### Exercise: minimum direct gap, ionisation energy and electron affinity for a set of films that contain selenium

We begin with a table of 9 films that contain selenium, giving the minimum direct gap, ionisation energy and electron affinity of each as calculated with HSE06 in the unnamed program. It should be borne in mind that the atomic positions and cell shapes come from a prior relaxation with PBE.

| crystal | crystal structure | film | minimum direct gap (eV) | ionisation energy (eV) | electron affinity (eV) |
|---|---|---|---|---|---|
| Cd5Te4Se(11-20) | R3m | 9.2 Å | 2.092 | 5.9 | 3.8 |
| MgSe(110) | rock salt | 9.7 Å | 1.607 | 5.3 | 3.7 |
| MgZn3Se2S2(11-20) | P3m1 | 10.0 Å | 3.206 | 6.5 | 3.3 |
| CoAuSe2C2(010) | Pc | 5.6 Å | 0.999 | 5.0 | 4.1 |
| Zn2SeS(11-20) | – | 8 Å, S at the surface | 3.222 | 6.7 | 3.5 |
| Cd2Hg2SeS3(11-20) | P3m1 | 10.7 Å | 2.076 | 6.2 | 4.1 |
| ZnSe(11-20) | – | 8 Å, Se at the surface | 3.099 | 6.5 | 3.4 |
| Zn2TeSe(11-20) | – | 8 Å, Te at the surface | 3.103 | 6.2 | 3.1 |
| Pb6Te2SeS3(100) | C2/m | 13.2 Å | 1.457 | 5.0 | 3.5 |

As a general tendency, where the ionisation energy is higher, the minimum direct gap is larger too. Compare Cd2Hg2SeS3(11-20) with Cd5Te4Se(11-20): Cd2Hg2SeS3(11-20) has the higher ionisation energy, 6.2 eV as against 5.9 eV, and yet its minimum direct gap (2.076 eV) is smaller than that of Cd5Te4Se(11-20) (2.092 eV). The largest minimum direct gap in the table belongs to Zn2SeS(11-20), at 3.222 eV, and the smallest to CoAuSe2C2(010), at 0.999 eV.